**Net spin moment per atom and density of states near the Fermi level for a set of films with (110) faces**

The following values of net spin moment per atom and density of states near the Fermi level were computed for 9 films with (110) faces. All calculations were performed with vdW-DF-cx in SIESTA 5.4.2. The calculations were performed on structures previously relaxed with PBEsol.

| crystal | crystal structure | film | net moment per atom (μB) | DOS within 0.2 eV of the Fermi level (states/eV per atom) |
|---|---|---|---|---|
| FeNi(110) | – | 9 Å, Fe at the surface | 1.667 | 0.8 |
| Fe3Co2Ni5(110) | – | 9 Å, Co at the surface | 1.475 | 1.0 |
| MnGaCo2(110) | Heusler | 4.0 Å | 1.262 | 1.2 |
| Fe3Ni5Ru2(110) | – | 9 Å, Ru at the surface | 1.194 | 1.5 |
| Fe3Ni5Cu2(110) | – | 9 Å, Cu at the surface | 1.086 | 0.8 |
| MnAlFe2(110) | Heusler | 4.0 Å | 0.686 | 1.4 |
| Al2FeIr(110) | Heusler | 8.3 Å | 0.315 | 0.9 |
| Nb4CrN5(110) | I4/mmm | 8.6 Å | 0.265 | 0.5 |
| InCo(110) | CsCl type | 8.7 Å | 0.130 | 1.1 |

The net spin moment per atom and the density of states near the Fermi level appear to vary independently of each other in this set.